Crystals that contain rubidium: mean nearest-neighbour distance and birefringence

For 16 crystals that contain rubidium, mean nearest-neighbour distance and birefringence were calculated with PBEsol, using the unnamed code. The results are collected below.

| crystal | structure | mean nearest-neighbour distance (Å) | birefringence, extraordinary less ordinary index |
|---|---|---|---|
| RbBiF6 | R-3 | 2.14 | 0.0182 |
| RbF | rock salt | 2.80 | 0.0000 |
| Rb4Br3Cl | Im-3m | 3.49 | 0.0000 |
| RbKAlAgF6 | F-43m | 2.11 | 0.0000 |
| RbH | rock salt | 2.96 | 0.0000 |
| CsRbSnCl6 | F-43m | 2.71 | 0.0000 |
| RbCaF3 | cubic perovskite | 2.40 | 0.0000 |
| Cs3RbH4 | Pm-3m | 3.10 | 0.0000 |
| RbMgF3 | cubic perovskite | 2.20 | 0.0000 |
| Rb3NbO8 | I-42m | 1.85 | −0.0098 |
| Rb2KTa3O9 | P3m1 | 2.13 | −0.0162 |
| Rb2KTa2NbO9 | P3m1 | 2.11 | −0.0502 |
| Rb2KNb3O9 | P3m1 | 2.07 | −0.1136 |
| RbBrO3 | R3m | 1.94 | −0.1421 |
| RbIO3 | R3m | 2.08 | −0.1546 |
| RbNbO3 | P4mm | 2.08 | −0.3502 |

Most crystals with a higher birefringence also have a larger mean nearest-neighbour distance, with some exceptions. Compare RbBiF6 and Rb4Br3Cl. With 0.0182, the birefringence of RbBiF6 is higher than the 0.0000 of Rb4Br3Cl, yet its mean nearest-neighbour distance, 2.14 Å, is smaller than 3.49 Å. A further case is Rb3NbO8 against RbIO3. Although Rb3NbO8 has the higher birefringence (-0.0098 versus -0.1546), its mean nearest-neighbour distance is smaller, at 1.85 Å compared with 2.08 Å for RbIO3. The largest mean nearest-neighbour distance belongs to Rb4Br3Cl with 3.49 Å, the smallest mean nearest-neighbour distance to Rb3NbO8 with 1.85 Å.